The table below lists the mean nearest-neighbour distance and band gap of 9 crystals of space group Pc that contain selenium, all calculated with r2SCAN in VASP.

| crystal | mean nearest-neighbour distance (Å) | band gap (eV) |
|---|---|---|
| Li2MgSnSe4 | 2.5386 | 2.38 |
| Cd3HgSe4 | 2.6598 | 0.59 |
| Ga4SnSe7 | 2.4283 | 2.06 |
| NaIn2AgSe4 | 2.6292 | 0.91 |
| Cu3AsSe4 | 2.3803 | 0.00 |
| ZrWSe4 | 2.5619 | 0.00 |
| SnPbTeSe | 2.9166 | 0.61 |
| InAgTeSe | 2.6687 | 0.15 |
| Pd2TeSeS2 | 2.3367 | 0.44 |

The band gap and the mean nearest-neighbour distance do not appear to be related in any clear way for these crystals. As for the mean nearest-neighbour distance, the two ends of the range are marked by SnPbTeSe with 2.9166 Å and by Pd2TeSeS2 with 2.3367 Å.

These results do not establish that every crystal listed can be made, and some of them exist only on paper.